Volume per atom and density of crystals of space group P3m1

For 8 crystals of space group P3m1 we calculated the volume per atom and density with PBE, using VASP 6.6.1, and the results are collected in the following table. The column with the mean atomic mass needs no calculation, since the formula fixes it.

```
crystal    volume per atom (Å³)  mean atomic mass (u)  density (g/cm³)
GeSn5                      34.6                   111              5.3
HfMoTe6                    31.1                   130              6.9
ScGaTeSe2                  27.2                    80              4.9
ZnBe2Te3                   24.9                    78              5.2
Cd2SO                      21.3                    68              5.3
Al3GaIr                    16.7                    69              6.8
MgZn2O3                    12.3                    34              4.6
Al2BN3                      9.1                    18              3.2
```

Crystals with a higher mean atomic mass mostly have a higher density as well. ScGaTeSe2 and Cd2SO go against this. Although ScGaTeSe2 has the higher mean atomic mass of the two, 80 u against 68 u, its density is lower, 4.9 g/cm³ against 5.3 g/cm³. Although the atoms of ScGaTeSe2 are heavier, it is the less dense of the two because they take up more room, with a volume per atom of 27.2 Å³ against 21.3 Å³ for Cd2SO. Density is the mean atomic mass divided by the volume per atom, so the extra room outweighs the extra mass. The density spans from 3.2 g/cm³ for Al2BN3 to 6.9 g/cm³ for HfMoTe6. Cd2SO and Al3GaIr have nearly the same mean atomic mass (68 u and 69 u) but clearly different densities: 5.3 g/cm³ and 6.8 g/cm³. As is typical for PBE, the calculated volumes are expected to be a little too large, and the densities a little too low.